We calculated the minimum direct gap, ionisation energy and electron affinity of 10 sheets that contain gallium. The calculations used PBE and were run in VASP.

<table>
<tr><th>crystal</th><th>minimum direct gap (eV)</th><th>ionisation energy (eV)</th><th>electron affinity (eV)</th></tr>
<tr><td>GaAuBr4</td><td>0.736</td><td>5.5</td><td>4.785</td></tr>
<tr><td>GaI3</td><td>1.466</td><td>6.2</td><td>4.770</td></tr>
<tr><td>GaAgBr4</td><td>1.470</td><td>6.2</td><td>4.742</td></tr>
<tr><td>GaCuBr4</td><td>0.495</td><td>5.2</td><td>4.741</td></tr>
<tr><td>LiGaCl4</td><td>3.386</td><td>7.8</td><td>4.500</td></tr>
<tr><td>GaSb3Te4Se2</td><td>0.604</td><td>4.9</td><td>4.315</td></tr>
<tr><td>Ga3In3Te2Se4</td><td>1.483</td><td>5.7</td><td>4.299</td></tr>
<tr><td>GaP</td><td>2.027</td><td>5.3</td><td>4.117</td></tr>
<tr><td>GaCl3</td><td>3.896</td><td>8.0</td><td>4.100</td></tr>
<tr><td>GaHO2</td><td>2.776</td><td>5.9</td><td>3.165</td></tr>
</table>

As a tendency, the ionisation energy is higher in crystals whose minimum direct gap is larger. An exception to the trend: GaP has a larger minimum direct gap than GaI3 (2.027 eV against 1.466 eV), but a lower ionisation energy (5.3 eV against 6.2 eV).